We calculate the density and mean nearest-neighbour distance of 7 crystals of space group Fd-3m. We use MACE-MPA-0 and run the calculations in MACE. The table below shows the results. Mean atomic mass is a property of the formula. It is not an output of the calculations.

```
crystal   density (g/cm³)  mean nearest-neighbour distance (Å)  mean atomic mass (u)
Ta                 15.894                               2.8730                 180.9
RbOs2Se6            6.194                               2.6141                 104.4
RbOs2S6             5.164                               2.4530                  73.1
Y2Hf2O7             7.380                               2.1304                  58.8
Y2Ru2O7             6.052                               2.0731                  44.7
RbOs2O6             6.938                               2.0679                  62.4
Y2Ge2O7             5.719                               2.0017                  39.6
```

Crystals with a higher mean atomic mass mostly have a larger mean nearest-neighbour distance as well. Y2Hf2O7 has a mean atomic mass of 58.8 u and a mean nearest-neighbour distance of 2.1304 Å. RbOs2O6 has a higher mean atomic mass, 62.4 u. Its mean nearest-neighbour distance, 2.0679 Å, is nonetheless smaller. This pair goes against the trend. The mean nearest-neighbour distance ranges from 2.0017 Å for Y2Ge2O7 to 2.8730 Å for Ta.